The entries in the table are the effective electron masses of 10 crystals of space group P3m1, computed with PBE+D3(BJ) in Quantum ESPRESSO. The atomic positions and cell shapes had already been relaxed with PBEsol before the present calculations. The mean atomic mass is simply obtained from the formula, whereas the other values come from the calculations.

```json
[
  {"crystal": "SiC5", "electron mass (mₑ)": 0.427, "mean atomic mass (u)": 14.7},
  {"crystal": "Al2InP3", "electron mass (mₑ)": 0.352, "mean atomic mass (u)": 43.6},
  {"crystal": "Al2GaP3", "electron mass (mₑ)": 0.345, "mean atomic mass (u)": 36.1},
  {"crystal": "Al3As2P", "electron mass (mₑ)": 0.326, "mean atomic mass (u)": 43.6},
  {"crystal": "GaAlN2", "electron mass (mₑ)": 0.239, "mean atomic mass (u)": 31.2},
  {"crystal": "MgZnCdO3", "electron mass (mₑ)": 0.208, "mean atomic mass (u)": 41.7},
  {"crystal": "InAlN2", "electron mass (mₑ)": 0.152, "mean atomic mass (u)": 42.5},
  {"crystal": "Zn8Se3S5", "electron mass (mₑ)": 0.150, "mean atomic mass (u)": 57.5},
  {"crystal": "Zn3CdSeS3", "electron mass (mₑ)": 0.147, "mean atomic mass (u)": 60.5},
  {"crystal": "MgHgS2", "electron mass (mₑ)": 0.118, "mean atomic mass (u)": 72.3}
]
```

The largest effective electron mass in the table belongs to SiC5 (0.427 mₑ), the smallest to MgHgS2 (0.118 mₑ). If the crystals are compared in pairs, the one with the larger effective electron mass mostly has the lower mean atomic mass. The trend does not hold for Al2InP3 and GaAlN2. With 0.352 mₑ, Al2InP3 has the larger effective electron mass (against 0.239 mₑ for GaAlN2), but its mean atomic mass is higher: 43.6 u against 31.2 u. The mean effective electron mass is 0.138 mₑ for the 3 crystals that contain sulfur and 0.293 mₑ for all other crystals in the table.